Here are 8 crystals that contain barium, each with its mean nearest-neighbour distance, elastic constant C33, band gap and formation energy as calculated by PBE. The calculations were run in SIESTA.

```
crystal	mean nearest-neighbour distance (Å)	C33 (GPa)	band gap (eV)	formation energy (eV/atom)
BaHgS2 (R-3m)	2.56	70	2.22	-1.222
BaSnS2 (R-3m)	3.07	72	1.40	-1.332
BaLi5 (P6/mmm)	3.15	17	0.00	-0.007
Ba2Ag2SeC (P-6m2)	2.78	62	0.00	-0.140
BaHgSe2 (R-3m)	2.70	58	1.71	-1.178
Ba4Sr (I4/m)	4.15	32	0.00	-0.012
BaHgO2 (R-3m)	2.17	133	2.19	-1.709
BaInAs (P3m1)	3.03	43	0.89	-0.800
```

Of all the crystals in the table, BaHgO2 has the highest elastic constant C33, at 133 GPa, and BaLi5 has the lowest, at 17 GPa. As a rule of thumb, the elastic constant C33 runs against the formation energy here. A crystal whose formation energy is higher mostly has an elastic constant C33 that is lower.

One exception is Ba2Ag2SeC. Its formation energy of -0.140 eV/atom is higher than the -1.178 eV/atom of BaHgSe2, but its elastic constant C33, at 62 GPa, is higher than that of BaHgSe2, at 58 GPa. Of the crystals in the table, 3 contain mercury. Their mean elastic constant C33 is 87 GPa, against 45 GPa for the others.